Calculated maximum zone-centre phonon frequency without LO shift, density and minimum direct gap of crystals of three elements

Calculated with GFN1-xTB in tblite 0.8.0, the maximum zone-centre phonon frequency without LO shift, density and minimum direct gap of 9 crystals of three elements are summarized in the following table. Only the mean atomic mass is derived from the formula, not from the calculations.

| crystal | structure | mean atomic mass (u) | max. phonon at Γ, no LO shift (cm⁻¹) | density (g/cm³) | minimum direct gap (eV) |
|---|---|---|---|---|---|
| B6AsN5 | P-62m | 17.5 | 1386 | 2.969 | 0.670 |
| B6AsN5 | R32 | 17.5 | 1385 | 2.854 | 1.350 |
| GaB4N5 | R3m | 18.3 | 1137 | 4.355 | 0.784 |
| B3AsN2 | Cm | 22.6 | 1123 | 3.646 | 2.134 |
| TiSi5N8 | F-43m | 21.5 | 769 | 3.927 | 1.509 |
| Si2GeN4 | Imma | 26.4 | 740 | 4.654 | 1.290 |
| Si2PbN4 | Imma | 45.6 | 721 | 7.129 | 0.585 |
| HfTi3Se8 | Cm | 79.5 | 276 | 5.661 | 0.220 |
| Ag2IBr | P4/nmm | 105.6 | 134 | 6.469 | 2.643 |

Among the crystals listed, the largest minimum direct gap is found for Ag2IBr, at 2.643 eV, while HfTi3Se8 has the smallest, at 0.220 eV. Within this set, the minimum direct gap shows no evident dependence on the density.